# Crystals that contain silicon and their calculated formation energy and elastic constant C12

Calculations with PET-OMat-S in UPET provide the formation energy and elastic constant C12 of the 7 crystals that contain silicon compiled below.

```
crystal       structure  formation energy (eV/atom)  C12 (GPa)
Ni3Pt2Si3Ge2       P3m1                      -0.121      107.4
HfSiS            P4/nmm                      -1.149       76.0
Ce4MnFe3Si4       P-4m2                      -0.589       69.6
VSi2             P6_422                      -0.482       56.4
Si11GeC2            R3m                       0.247       50.7
Si4GeSn            P3m1                       0.096       37.2
Si3GePb2          P-6m2                       0.354       33.6
```

With 0.354 eV/atom, Si3GePb2 shows the highest formation energy of the crystals listed, whereas HfSiS shows the lowest formation energy, -1.149 eV/atom. Across the table, elastic constant C12 and formation energy tend to run in opposite directions: crystals with a higher elastic constant C12 mostly have a lower formation energy. Comparing Ni3Pt2Si3Ge2 with Ce4MnFe3Si4 gives a counterexample. The elastic constant C12 of Ni3Pt2Si3Ge2 (107.4 GPa) exceeds that of Ce4MnFe3Si4 (69.6 GPa), while the formation energy of Ni3Pt2Si3Ge2 (-0.121 eV/atom) is higher than that of Ce4MnFe3Si4 (-0.589 eV/atom). For the 4 crystals that contain germanium, the formation energy averages 0.144 eV/atom. The other crystals average -0.740 eV/atom.